**Results for crystals of three elements: elastic constant C44 and elastic constant C13**

Here you'll find 9 crystals of three elements. For each, the elastic constant C44 and elastic constant C13 were calculated with r2SCAN in the unnamed code.

```
crystal             C44 (GPa)  C13 (GPa)
HfTiC2 (P4/mmm)         182.5     111.85
TaNbN (P3m1)            111.5     219.80
Hf2CO (P-3m1)            87.4     108.98
TiAl2Ag (P4/mmm)         82.4      89.53
CdRe3Ge2 (P6/mmm)        60.8     105.57
Zn2SeS (P-4m2)           45.0      58.01
Nb5Cr4W (P4/mmm)         34.8     145.33
Sn2PbO4 (P4_2/mbc)       22.4      33.22
Ga2HgTe4 (I-42m)         17.9      20.71
```

Crystals with a higher elastic constant C44 tend to have a higher elastic constant C13 as well. TiAl2Ag and Nb5Cr4W go against the trend. With 82.4 GPa against 34.8 GPa, TiAl2Ag has the higher elastic constant C44, yet its elastic constant C13 of 89.53 GPa is lower than the 145.33 GPa of Nb5Cr4W. The elastic constant C13 ranges from 20.71 GPa for Ga2HgTe4 up to 219.80 GPa for TaNbN.